Calculated effective electron mass, band gap and effective hole mass for crystals that contain gallium

We used SIESTA 5.4.2 with LDA to calculate the effective electron mass, band gap and effective hole mass of 8 crystals that contain gallium. The table shows what came out. The structures we used were relaxed beforehand with a different method, PBEsol.

<table>
<tr><th>crystal</th><th>electron mass (mₑ)</th><th>band gap (eV)</th><th>hole mass (mₑ)</th></tr>
<tr><td>Al3Ga2As4N (I-4m2)</td><td>0.052</td><td>0.39</td><td>0.1</td></tr>
<tr><td>AlGa5As6 (P3m1)</td><td>0.036</td><td>0.50</td><td>0.1</td></tr>
<tr><td>Ga5In2N7 (I-4m2)</td><td>0.109</td><td>0.89</td><td>0.3</td></tr>
<tr><td>YGa2BN4 (Cm)</td><td>0.229</td><td>1.22</td><td>1.4</td></tr>
<tr><td>MgGaInO4 (Imma)</td><td>0.259</td><td>2.17</td><td>1.3</td></tr>
<tr><td>AlGa2N3 (R3)</td><td>0.224</td><td>2.74</td><td>0.5</td></tr>
<tr><td>MgZnGa4O8 (F-43m)</td><td>0.257</td><td>2.86</td><td>2.2</td></tr>
<tr><td>AlGa2BN4 (Cm)</td><td>0.325</td><td>3.02</td><td>0.6</td></tr>
</table>

The largest band gap we found belongs to AlGa2BN4, at 3.02 eV. The smallest belongs to Al3Ga2As4N, at 0.39 eV. When we compare the effective electron mass with the band gap, we see that a larger effective electron mass usually comes with a larger band gap. Al3Ga2As4N and AlGa5As6 depart from this pattern. The effective electron mass is larger for Al3Ga2As4N (0.052 mₑ) than for AlGa5As6 (0.036 mₑ), yet the band gap of Al3Ga2As4N, at 0.39 eV, is smaller than the 0.50 eV found for AlGa5As6.